# Crystals that contain indium: band gaps

The table lists the band gaps of 8 crystals that contain indium, calculated with r2SCAN+D3(BJ) in VASP 6.6.1. The structures used here are those relaxed with PBE. The formula, not the calculation, gives the mean atomic mass.

| crystal | structure | mean atomic mass (u) | band gap (eV) |
|---|---|---|---|
| Zn2InAuSe4 | I-42m | 94.8 | 0.274 |
| GaInBi2 | R3m | 150.6 | 0.000 |
| GaInSb2 | R3m | 107.0 | 0.000 |
| GaInN2 | R3m | 53.1 | 0.403 |
| AlInAsP | Pmm2 | 61.9 | 1.381 |
| AlInSbP | Pmm2 | 73.6 | 0.509 |
| InTlSeS | P4/mmm | 107.6 | 0.000 |
| GaInAs2 | R3m | 83.6 | 0.000 |

Crystals with a higher mean atomic mass mostly have a smaller band gap. Zn2InAuSe4 is an exception: its mean atomic mass is higher than that of GaInAs2 (94.8 u against 83.6 u), yet its band gap is larger (0.274 eV against 0.000 eV).